Listed below are 7 crystals that contain calcium together with their band gaps. These quantities were computed with revTPSS, and the calculations were run in VASP. Prior to these calculations, the structures were relaxed with HSE06. Of the quantities listed, the mean atomic mass alone is taken from the formula and not from the calculations.

| crystal | band gap (eV) | mean atomic mass (u) |
|---|---|---|
| Ca4Bi2O (I4/mmm) | 0.87 | 85 |
| Ca3SnO (Pm-3m) | 0.00 | 51 |
| Ca6SiSnO2 (Fm-3m) | 0.00 | 42 |
| CaSnO3 (I4/mcm) | 2.59 | 41 |
| SrCaTi2O6 (P4/mmm) | 1.98 | 32 |
| CaTiO3 (cubic perovskite) | 2.02 | 27 |
| CaAl2O4 (P2_1/m) | 5.25 | 23 |

As a rule, though with some deviations, the crystals whose band gap is larger are those whose mean atomic mass is lower. A counterexample is provided by Ca4Bi2O and Ca6SiSnO2. With a band gap of 0.87 eV, Ca4Bi2O exceeds the 0.00 eV of Ca6SiSnO2 in this respect, yet its mean atomic mass is higher: 85 u, as opposed to 42 u for Ca6SiSnO2. Among the crystals in the table, 3 contain tin. Their mean band gap is 0.86 eV, compared with 2.53 eV for the remainder.